Summary of computed band gap and mean nearest-neighbour distance for crystals that contain oxygen

For 13 crystals that contain oxygen, the band gap and mean nearest-neighbour distance were calculated with LDA using GPAW 26.7.0. The results are given in the table below.

| crystal | structure | band gap (eV) | mean nearest-neighbour distance (Å) |
|---|---|---|---|
| GaPO4 | I-4 | 4.6 | 1.5941 |
| Sc2TiSiO7 | Cm | 4.2 | 1.7667 |
| LuYV2O8 | I-4m2 | 3.0 | 1.7767 |
| Li4GeO4 | Cmcm | 4.3 | 1.8379 |
| ZrWO5 | I4mm | 1.3 | 1.8458 |
| HfTiO4 | I4_1/a | 3.2 | 1.8811 |
| Al2GaInO6 | R3 | 3.4 | 1.9204 |
| Hf3TiO8 | Pmmm | 2.3 | 2.0149 |
| ScInO3 | P6_3/mmc | 2.6 | 2.0564 |
| Mg3ZnO4 | P4/mmm | 2.8 | 2.0772 |
| KAlO2 | Fd-3m | 2.9 | 2.1151 |
| Sr2ZrTiO6 | Fm-3m | 2.5 | 2.1170 |
| Ca3ZnO4 | Pm-3m | 1.2 | 2.3046 |

A tendency was seen for the band gap to be smaller in crystals with a larger mean nearest-neighbour distance. For KAlO2 and ZrWO5, the relation was reversed: KAlO2 had the larger mean nearest-neighbour distance (2.1151 Å, compared with 1.8458 Å), yet its band gap (2.9 eV) was larger than that of ZrWO5 (1.3 eV). The largest band gap in the set belonged to GaPO4, at 4.6 eV, while Ca3ZnO4 had the smallest band gap, at 1.2 eV. A similar mean nearest-neighbour distance did not imply a similar band gap: Li4GeO4 (1.8379 Å) and ZrWO5 (1.8458 Å) had values of band gap of 4.3 eV and 1.3 eV, respectively. Band gaps obtained with LDA usually fall short of measured values.